## Calculated mean nearest-neighbour distance, formation energy and density of crystals of space group R3m

Calculations with PBEsol, carried out in Quantum ESPRESSO, gave the mean nearest-neighbour distance, formation energy and density of 10 crystals of space group R3m shown in the table. The calculations say nothing about whether each of these crystals can be prepared. Some have only been proposed in theory.

```
crystal     mean nearest-neighbour distance (Å)  formation energy (eV/atom)  density (g/cm³)
GaSb3As3P                                 2.580                       0.096              4.8
Ge5Sn3                                    2.552                       0.075              5.5
Cu2AgPt                                   2.568                      −0.002             13.0
Al4InSb5                                  2.674                      −0.105              4.6
AlCdAsSe                                  2.481                      −0.490              4.8
Ti2CoRuSb2                                2.537                      −0.546              7.8
HfTa2WC4                                  2.214                      −0.586             14.5
TiMoCN                                    2.108                      −0.870              7.2
Sc2AlBN4                                  2.051                      −1.022              4.2
HfNb2V2N5                                 2.130                      −1.314              9.0
```

- Among these crystals, the formation energy reached its maximum of 0.096 eV/atom for GaSb3As3P and its minimum of −1.314 eV/atom for HfNb2V2N5.
- On the whole, the formation energy and the mean nearest-neighbour distance rose together: crystals whose formation energy was higher mostly also had a larger mean nearest-neighbour distance.
- For Ge5Sn3 and Al4InSb5, the relation was reversed: Ge5Sn3 had the higher formation energy (0.075 eV/atom, compared with −0.105 eV/atom), yet its mean nearest-neighbour distance (2.552 Å) was smaller than that of Al4InSb5 (2.674 Å).
- A mean formation energy of −1.069 eV/atom was found for the 3 crystals that contain nitrogen, against −0.223 eV/atom for the others.